Worked example: change in volume per atom, substitution energy and distance to the site's neighbours of arsenic-doped crystals

Consider 12 arsenic-doped crystals. For each of them, change in volume per atom, substitution energy and distance to the site's neighbours were calculated with PET-OMat-S, using UPET, and the results are collected in the table.

```
crystal,crystal structure,defect,change in volume (%),substitution energy (eV),mean distance to neighbours (Å)
Si7C,R3,"As-doped, cell of 32 atoms",3.86,-1.041,2.4595
Sr2Ca2BiSbO,I4mm,"As-doped, cell of 35 atoms",-1.57,-0.590,3.3123
LaCu2Si2,I4/mmm,"As-doped, cell of 25 atoms",0.74,-0.267,2.5512
Bi,R-3m,"As-doped, cell of 32 atoms",-1.14,0.044,3.2237
MnGaGe,P4/nmm,"As-doped, cell of 24 atoms",0.26,0.076,2.6640
ThLaPt4Si4,Cmmm,"As-doped, cell of 30 atoms",2.04,0.193,2.7926
Hg3Te2Se,I-4m2,"As-doped, cell of 30 atoms",-0.31,0.909,2.6220
WSi2,I4/mmm,"As-doped, cell of 27 atoms",0.80,1.191,2.6635
TaCu3S4,P-43m,"As-doped, cell of 32 atoms",0.57,1.794,2.4643
Zn2SeS,R3m,"As-doped, cell of 28 atoms",1.41,1.909,2.4048
BeCd3S4,P-43m,"As-doped, cell of 32 atoms",1.25,2.086,2.2416
SiC,zinc blende,"As-doped, cell of 54 atoms",2.74,2.938,2.1960
```

The change in volume per atom ranges from −1.57 % for As-doped Sr2Ca2BiSbO up to 3.86 % for As-doped Si7C. Next, set change in volume per atom against distance to the site's neighbours. On the whole, the crystals with a larger change in volume per atom are those with a smaller distance to the site's neighbours. Compare As-doped ThLaPt4Si4 with As-doped TaCu3S4. With 2.04 % against 0.57 %, As-doped ThLaPt4Si4 has the larger change in volume per atom, and still its distance to the site's neighbours is larger: 2.7926 Å against 2.4643 Å. If only the 5 crystals that contain silicon are taken, the mean change in volume per atom is 2.04 %. Without them it is 0.07 %.

We treat the defects as neutral and take their energies for exchange of atoms with the pure elements.